We calculate the band gap and effective electron mass of 15 crystals that contain oxygen with LAK, running VASP, and collect the results in this table.

\begin{tabular}{lrrr}
\hline
crystal & structure & band gap (eV) & electron mass (mₑ) \\
\hline
BaTiO3 & P3m1 & 2.36 & 1.733 \\
ZrHfO4 & R-3m & 4.02 & 1.060 \\
LaClO & P4/nmm & 4.72 & 0.775 \\
BaSrZrTiO6 & F-43m & 2.94 & 0.701 \\
Li4SiO4 & Cmcm & 6.36 & 0.620 \\
LaZrNO2 & Pmma & 1.85 & 0.577 \\
MgHf2O5 & Cmcm & 5.43 & 0.498 \\
SiO2 & P3\_221 & 6.55 & 0.486 \\
Sr3P2O8 & R-3m & 6.49 & 0.456 \\
SnPbBiSbCl2O4 & Amm2 & 2.66 & 0.453 \\
Ba2TiSnO6 & Amm2 & 2.84 & 0.441 \\
Ca2ZrPbO6 & Fm-3m & 3.25 & 0.386 \\
MgO & P4\_2/mnm & 4.26 & 0.379 \\
Hf2TiSnPb4O12 & I4mm & 3.04 & 0.339 \\
MgZn3O4 & Pmm2 & 1.87 & 0.258 \\
\hline
\end{tabular}

Across these crystals, the effective electron mass and the band gap do not relate in any obvious pattern. At 1.733 mₑ, the effective electron mass of BaTiO3 is the largest in the table. MgZn3O4 sits at the other end with 0.258 mₑ. Averaged over the 3 crystals that contain barium, the effective electron mass comes to 0.958 mₑ. The other crystals give a mean of 0.524 mₑ.